Table of defect formation energy and gap between filled and empty levels for point defects in crystals that contain sulfur

This table gives defect formation energy and gap between filled and empty levels for 9 point defects in crystals that contain sulfur. Calculations done in Quantum ESPRESSO at the PBE level.

| crystal | crystal structure | defect | defect formation energy (eV) | gap between filled and empty levels (eV) |
|---|---|---|---|---|
| Al4SiGeS10 | Pmn2_1 | S vacancy (site 4 of 8), cell of 31 atoms | 0.7 | 1.916 |
| Li5CuSO2 | P4/mmm | Li-on-Cu antisite, cell of 36 atoms | −1.6 | 2.494 |
| Cd6Te2SeS3 | P3m1 | S vacancy (site 3 of 3), cell of 35 atoms | 2.4 | 0.260 |
| RbLaS2 | R-3m | Rb vacancy, −2% biaxial strain in the (0001) plane, cell of 27 atoms | 3.4 | 0.000 |
| Zn3CdSeS3 | Cm | Zn-on-Cd antisite, +1.6% biaxial strain in the (001) plane, cell of 32 atoms | −0.2 | 1.405 |
| Pb2SeS | R-3m | S-on-Pb antisite, cell of 28 atoms | 2.4 | 0.312 |
| Mg4Te3S | P-4m2 | S vacancy, +0.75% biaxial strain in the (001) plane, cell of 31 atoms | 4.2 | 1.174 |
| Hg2SeS | P3m1 | S vacancy, cell of 35 atoms | 1.0 | 0.000 |
| Mg3HgSe2S2 | Pmm2 | S-on-Se antisite (next to 2 Hg and 2 Mg), cell of 32 atoms | −0.2 | 1.367 |

Trend: larger gap between filled and empty levels, lower defect formation energy. It holds for most rows, not all. One case that does not fit: the S vacancy in Mg4Te3S against the S vacancy in Hg2SeS. The gap between filled and empty levels of the S vacancy in Mg4Te3S is larger (1.174 eV against 0.000 eV). Its defect formation energy is higher (4.2 eV against 1.0 eV). Defect formation energy runs from −1.6 eV for the Li-on-Cu antisite in Li5CuSO2 up to 4.2 eV for the S vacancy in Mg4Te3S.

All defects here are neutral. Energies refer to exchange of atoms with the pure elements.